Table of formation energy, volume per atom and minimum direct gap for crystals that contain aluminium

Included here are 16 crystals that contain aluminium, each with its formation energy, volume per atom and minimum direct gap. The calculations were carried out in VASP at the rev-vdW-DF2 level.

<table>
<tr><th>crystal</th><th>structure</th><th>formation energy (eV/atom)</th><th>volume per atom (Å³)</th><th>minimum direct gap (eV)</th></tr>
<tr><td>AlGaSbP</td><td>Pmm2</td><td>−0.267</td><td>24.831</td><td>0.325</td></tr>
<tr><td>AlGa5As6</td><td>P3m1</td><td>−0.343</td><td>23.317</td><td>0.331</td></tr>
<tr><td>AlSnTe3</td><td>P-31m</td><td>−0.218</td><td>32.390</td><td>0.567</td></tr>
<tr><td>Al2B4As3N3</td><td>Amm2</td><td>−0.069</td><td>15.098</td><td>0.854</td></tr>
<tr><td>YAl3B2N6</td><td>Cm</td><td>−1.013</td><td>10.681</td><td>0.951</td></tr>
<tr><td>AlB3P4</td><td>Pmm2</td><td>0.075</td><td>17.298</td><td>0.965</td></tr>
<tr><td>Al2In3P5</td><td>I-4m2</td><td>−0.364</td><td>23.726</td><td>1.151</td></tr>
<tr><td>Al8Se7S</td><td>Pm</td><td>−0.768</td><td>24.657</td><td>1.166</td></tr>
<tr><td>Al4Se3S</td><td>Cm</td><td>−0.800</td><td>24.239</td><td>1.507</td></tr>
<tr><td>Sc3AlB2N6</td><td>Cm</td><td>−1.191</td><td>12.246</td><td>1.726</td></tr>
<tr><td>AlGaB2N4</td><td>P-6m2</td><td>−0.252</td><td>11.724</td><td>1.869</td></tr>
<tr><td>Al3B5N8</td><td>Pm</td><td>−1.004</td><td>10.660</td><td>2.161</td></tr>
<tr><td>AlB3PN3</td><td>Imm2</td><td>−0.843</td><td>11.373</td><td>2.166</td></tr>
<tr><td>GaAlN2</td><td>P3m1</td><td>−0.827</td><td>10.550</td><td>2.243</td></tr>
<tr><td>Al2B3N5</td><td>Fmm2</td><td>−1.094</td><td>10.371</td><td>3.276</td></tr>
<tr><td>AlN</td><td>wurtzite</td><td>−1.597</td><td>10.543</td><td>4.188</td></tr>
</table>

Crystals with a larger minimum direct gap generally have a smaller volume per atom, although the pattern is not without exceptions. One counter-example is Al8Se7S, whose minimum direct gap of 1.166 eV is larger than the 0.854 eV of Al2B4As3N3. Even so, its volume per atom is larger, at 24.657 Å³ compared with 15.098 Å³. Likewise, Al4Se3S has a larger minimum direct gap than YAl3B2N6 (1.507 eV versus 0.951 eV), whilst its volume per atom is larger (24.239 Å³ versus 10.681 Å³). The values of minimum direct gap span from 0.325 eV (AlGaSbP) up to 4.188 eV (AlN). Taking only the 9 crystals that contain nitrogen, the mean minimum direct gap comes to 2.159 eV. The other crystals give a mean of 0.859 eV.